## Calculated minimum direct gap and volume per atom of crystals that contain sulfur

The following table contains calculated values of minimum direct gap and volume per atom for 9 crystals that contain sulfur. The calculations were carried out in the unnamed code with r2SCAN+D4.

| crystal | structure | minimum direct gap (eV) | volume per atom (Å³) |
|---|---|---|---|
| HC5SIO | P2_1/c | 1.18 | 16.343 |
| ZnS | R3m | 2.78 | 19.365 |
| InAg2BS4 | I-4 | 1.76 | 19.982 |
| Bi2SCl2O | P-4m2 | 1.94 | 21.741 |
| Ag2S3 | Fdd2 | 1.10 | 22.621 |
| SiS2 | C222_1 | 3.10 | 23.485 |
| Bi2SBr2O | P-4m2 | 2.00 | 23.608 |
| Mg2Cd3S5 | I-4m2 | 2.37 | 23.994 |
| Cd2SeS | I-42d | 1.29 | 26.744 |

For Cd2SeS, the volume per atom is largest in the table, at 26.744 Å³. For HC5SIO, it is smallest, at 16.343 Å³. In this table, volume per atom and minimum direct gap are not related in any clear way. SiS2 and Bi2SBr2O have nearly the same volume per atom, 23.485 Å³ and 23.608 Å³, but clearly different values of minimum direct gap: 3.10 eV for SiS2 and 2.00 eV for Bi2SBr2O.